The table lists the formation energy and volume per atom of 12 crystals that contain niobium. All values were calculated with PBE in GPAW.

| crystal | structure | formation energy (eV/atom) | volume per atom (Å³) |
|---|---|---|---|
| TiTaNb2C2 | P3m1 | -0.60 | 13.83 |
| NbGe2 | Fddd | -0.32 | 16.50 |
| Ta3NbIr4 | I4/mmm | -0.57 | 16.07 |
| Nb6C5 | C2/m | -0.71 | 12.19 |
| NbSi2 | P6_222 | -0.56 | 14.73 |
| Sc2NbCoO6 | C2/m | -2.57 | 12.22 |
| NbWSi3Ge | P4mm | -0.33 | 14.63 |
| Hf2Ta2NbC5 | Imm2 | -0.80 | 11.74 |
| NbGe2 | Pnma | -0.26 | 17.26 |
| Na2TaNbO6 | P4mm | -2.56 | 12.66 |
| NbVMo | I4mm | -0.07 | 15.72 |
| K2TaNbO6 | P4/mmm | -2.59 | 13.03 |

In most pairs of crystals, the one with the larger volume per atom also has the higher formation energy. K2TaNbO6 does not fit this pattern when set beside Nb6C5. Its volume per atom is larger, 13.03 Å³ against 12.19 Å³. Its formation energy is lower, -2.59 eV/atom against -0.71 eV/atom.

A further counterexample is NbGe2 (Fddd) compared with NbVMo. The volume per atom of NbGe2 (Fddd) is 16.50 Å³. The volume per atom of NbVMo is 15.72 Å³. Even so, the formation energy of NbGe2 (Fddd) is lower: -0.32 eV/atom for NbGe2 (Fddd) against -0.07 eV/atom for NbVMo. Taken together, the 3 crystals that contain germanium average 16.13 Å³ in volume per atom. The remaining crystals average 13.58 Å³. Compare Nb6C5 with Sc2NbCoO6. Their volumes per atom nearly match, 12.19 Å³ against 12.22 Å³. Their formation energies, -0.71 eV/atom and -2.57 eV/atom, are clearly apart. Sorted by volume per atom, the table starts with Hf2Ta2NbC5 at 11.74 Å³. It ends with NbGe2 (Pnma) at 17.26 Å³.

The volumes here come from PBE. They are usually slightly larger than measured, so the densities are slightly too low.